### Calculated Debye temperature, mean nearest-neighbour distance and minimum direct gap across crystals of space group R-3m

We run VASP 6.6.1 with PBEsol on 7 crystals of space group R-3m and report their calculated Debye temperature, mean nearest-neighbour distance and minimum direct gap in the table.

```
crystal,elastic Debye temperature (K),mean nearest-neighbour distance (Å),minimum direct gap (eV)
Zn2GaIn3O8,452,2.0408,1.4
ZnGeN2,590,2.0777,1.0
ZrTiO4,651,2.0878,1.8
RbClF2,214,2.1131,3.5
InAuS2,176,2.3525,1.0
NaBiSe2,211,2.9578,1.2
Ba2PCl,208,3.1887,1.0
```

- Where the mean nearest-neighbour distance is larger, the Debye temperature is usually lower.
- ZrTiO4 and Zn2GaIn3O8 run against this tendency: ZrTiO4 has the larger mean nearest-neighbour distance of the two (2.0878 Å against 2.0408 Å), yet its Debye temperature, 651 K, is higher than that of Zn2GaIn3O8, 452 K.
- The Debye temperature ranges from 176 K for InAuS2 to 651 K for ZrTiO4.